## Surface energy and work function for films that contain platinum, as calculated

The table below lists the surface energy and work function of 18 films that contain platinum, all calculated with PBEsol in GPAW.

| crystal | crystal structure | film | surface energy (J/m²) | work function (eV) |
|---|---|---|---|---|
| YCdPt(110) | I4mm | 12.9 Å | 1.019 | 3.879 |
| PdPtSi2(010) | P2_1/m | 3.6 Å | 1.446 | 4.964 |
| CuPt(10-10) | R-3m | 4.7 Å | 2.116 | 5.353 |
| BaZnGaPt(11-20) | R3m | 4.4 Å | 0.823 | 2.733 |
| Y2PdPtBi2(11-20) | R3m | 9.4 Å | 1.177 | 3.620 |
| YGa3Pt(100) | I-4m2 | 4.1 Å | 1.250 | 4.182 |
| PdPtSe4(010) | P2_1/c | 8.7 Å | 0.411 | 4.878 |
| PtF4(100) | Fdd2 | 7.0 Å | 0.932 | 8.015 |
| YGaPt(10-10) | P-62m | 18.9 Å | 1.651 | 3.374 |
| PdPtGe2(010) | Pmc2_1 | 6.1 Å | 1.817 | 4.893 |
| PtBi(10-10) | NiAs type | 7.6 Å | 0.763 | 4.281 |
| Al9Pt2(001) | P2_1/c | 4.4 Å | 1.476 | 4.383 |
| PtIr(010) | Pmmn | 9.6 Å | 2.836 | 5.696 |
| Lu3NiPt2Bi3(010) | Imm2 | 20.6 Å | 1.221 | 3.768 |
| Hf4CdPt(100) | C2/m | 16.9 Å | 2.721 | 4.159 |
| Zr4ZnPt(100) | C2/m | 16.3 Å | 2.219 | 4.154 |
| CoPtSiGe(100) | Pmn2_1 | 5.2 Å | 1.919 | 4.811 |
| NiPtSiGe(010) | P2_1/m | 7.0 Å | 1.717 | 4.795 |

The surface energy ranges from 0.411 J/m² for PdPtSe4(010) up to 2.836 J/m² for PtIr(010). Knowing the surface energy of a crystal in this table tells us little about its work function.